# Calculated ionisation energy and surface energy of films with (110) faces

The table contains 15 films with (110) faces. For each crystal it shows the ionisation energy and surface energy, calculated with PBE in CP2K 2026.2.

| crystal | crystal structure | film | ionisation energy (eV) | surface energy (J/m²) |
|---|---|---|---|---|
| NbN(110) | I4_1md | 6.2 Å | 2.82 | 2.664 |
| CaO(110) | rock salt | 13.7 Å | 3.63 | 1.530 |
| NbP(110) | I4_1md | 14.2 Å | 3.94 | 2.150 |
| CsI(110) | CsCl type | 16.5 Å | 4.91 | 0.107 |
| AlBAs2(110) | C2/m | 3.5 Å | 4.92 | 0.693 |
| GaCuSe2(110) | I-42d | 10.0 Å | 5.15 | 0.326 |
| HgSe(110) | zinc blende | 6.6 Å | 5.32 | 0.162 |
| KCl(110) | rock salt | 15.8 Å | 5.76 | 0.260 |
| Cd3Se2S(110) | Cmc2_1 | 12.7 Å | 5.90 | 0.262 |
| Na2BrF(110) | P4/mmm | 8.4 Å | 6.48 | -0.043 |
| TiO2(110) | C2/m | 10.7 Å | 7.28 | 0.580 |
| Mg2As2O7(110) | C2/m | 15.5 Å | 7.62 | 0.509 |
| SnO2(110) | I-42d | 6.2 Å | 7.94 | 0.540 |
| TaAlO4(110) | I4_1md | 9.2 Å | 7.94 | 1.038 |
| SiO2(110) | rutile | 15.0 Å | 8.03 | 1.174 |

For these crystals, the ionisation energy and the surface energy are not related in any obvious way. Averaged over the 3 crystals that contain selenium, the surface energy is 0.250 J/m². Averaged over the rest, it is 0.933 J/m².